Calculated change in volume per atom and distance to the site's neighbours of point defects in crystals that contain aluminium

For 14 point defects in crystals that contain aluminium, the table gives the change in volume per atom and distance to the site's neighbours. These are calculated values, obtained with PET-MAD-S 1.6 in UPET 0.3.1.

```
crystal      crystal structure                                             defect  change in volume (%)  mean distance to neighbours (Å)
Al2InSb3                  P3m1                                             25% Zn                  −1.7                             2.68
Al3GaSb4                   R3m                         Ge-doped, cell of 32 atoms                  −1.4                             2.47
AlNi                 CsCl type                                             25% Zn                  −0.5                             2.48
Zr2AlN                P6_3/mmc                                           12.5% Ge                  −0.5                             3.09
Al2Ru                     Fddd                                           3.12% Si                  −0.3                             2.62
AlGaBAs3                  P3m1                         Zn-doped, cell of 36 atoms                  −0.2                             2.37
AlP                zinc blende                         Ga-doped, cell of 32 atoms                  −0.1                             2.37
AlGa2SbAs2                  Cm                                           8.33% Ge                   0.0                             2.42
AlInAsP                   Pmm2                         Ge-doped, cell of 24 atoms                   0.2                             2.40
AlBAs2              I2_12_12_1                         Se-doped, cell of 32 atoms                   0.3                             2.27
AlGa2In2As5                R3m                         Pb-doped, cell of 30 atoms                   1.0                             2.68
Ta3Al5                    Pmmm  16.7% Zr, +1.2% biaxial strain in the (010) plane                   1.1                             2.90
TaAlO4                    Pbcn                                           3.12% Cl                   1.9                             2.33
Al2Ga2InAs5                R3m                         Sn-doped, cell of 30 atoms                   1.9                             2.62
```

If we split the table, the 3 crystals that contain antimony come to a mean change in volume per atom of −1.0 %, compared with 0.4 % for the remaining ones. Across the table, the distance to the site's neighbours does not follow the change in volume per atom in any obvious way.